Results for films that contain oxygen: electron affinity, band gap and mean nearest-neighbour distance

We calculated the electron affinity, band gap and mean nearest-neighbour distance of 11 films that contain oxygen with r2SCAN, using the unnamed plane-wave code. The results are collected in the table.

```
crystal           crystal structure    film  electron affinity (eV)  band gap (eV)  mean nearest-neighbour distance (Å)
Na3BiO4(100)                  I-42m  13.1 Å                   4.920            1.2                                 2.09
CdO(10-10)                 wurtzite  12.6 Å                   5.179            0.5                                 2.15
LaAgSO(100)                  P4/nmm  12.3 Å                   2.639            1.5                                 2.45
MgCdO2(10-10)                  R-3m   3.6 Å                   4.175            0.8                                 2.08
Sr2TiSnO6(100)                 I4/m   5.6 Å                   2.006            3.6                                 2.01
Mg2ZnO3(010)                   Immm   8.6 Å                   2.015            3.1                                 2.10
MgHfIn2O6(11-20)              P-3m1   7.0 Å                   3.708            2.3                                 2.03
Sr3Al2O6(101)                I4/mmm   3.7 Å                   1.837            3.2                                 1.99
ZrO2(100)                  P4_2/nmc  16.3 Å                   1.922            3.9                                 2.05
NbAlO4(010)                    Pbcn  16.9 Å                   3.975            3.1                                 1.85
Mn2As2O7(110)                  C2/m   5.2 Å                   4.268            2.1                                 1.76
```

As a rule, the electron affinity is smaller where the band gap is larger, though the rule is not strict. The tendency does not hold for NbAlO4(010) and LaAgSO(100). With 3.1 eV against 1.5 eV, NbAlO4(010) has the larger band gap, but with 3.975 eV against 2.639 eV, its electron affinity is larger.